## Calculated minimum direct gaps of crystals that contain yttrium

We begin with a table of 17 crystals that contain yttrium and their minimum direct gaps. The values come from calculations with PBE, carried out in FLEUR. Before these calculations, the structures had been relaxed with another method, PBEsol. The mean atomic mass in the table is not a result of the calculations. It follows directly from the formula.

| crystal | minimum direct gap (eV) | mean atomic mass (u) |
|---|---|---|
| Y2Ni2BiSb (R3m) | 1.0 | 104.3 |
| Cs2NaYBr6 (Fm-3m) | 4.3 | 85.7 |
| Rb2LuYMg8Sb8 (C2/m) | 0.5 | 80.2 |
| Y2Se2S (P-6m2) | 1.6 | 73.6 |
| CsYO2 (P6_3/mmc) | 3.1 | 63.5 |
| YInN2 (C2/m) | 0.7 | 57.9 |
| YInN2 (I4_1/amd) | 1.5 | 57.9 |
| Y2SeO2 (I4/mmm) | 2.6 | 57.8 |
| YSc2In3N6 (C2/m) | 0.4 | 50.6 |
| Y2AlGa2N5 (R-3m) | 1.5 | 41.4 |
| LuYAl2O6 (I-42m) | 3.8 | 41.4 |
| Y2Sc2GaN5 (R3m) | 1.1 | 40.7 |
| YSc2Ga3N6 (Cm) | 1.2 | 39.3 |
| YScO3 (P3m1) | 4.1 | 36.4 |
| YAlN2 (R-3m) | 2.1 | 36.0 |
| YAlO3 (R-3c) | 5.2 | 32.8 |
| YAl2N3 (P-3m1) | 1.4 | 30.8 |

If we compare the minimum direct gap with the mean atomic mass, no clear pattern appears in this set of crystals. The mean minimum direct gap is 3.8 eV for the 5 crystals that contain oxygen, and 1.4 eV for those that do not. Of all the crystals listed, YAlO3 has the largest minimum direct gap, at 5.2 eV. The smallest minimum direct gap belongs to YSc2In3N6, at 0.4 eV.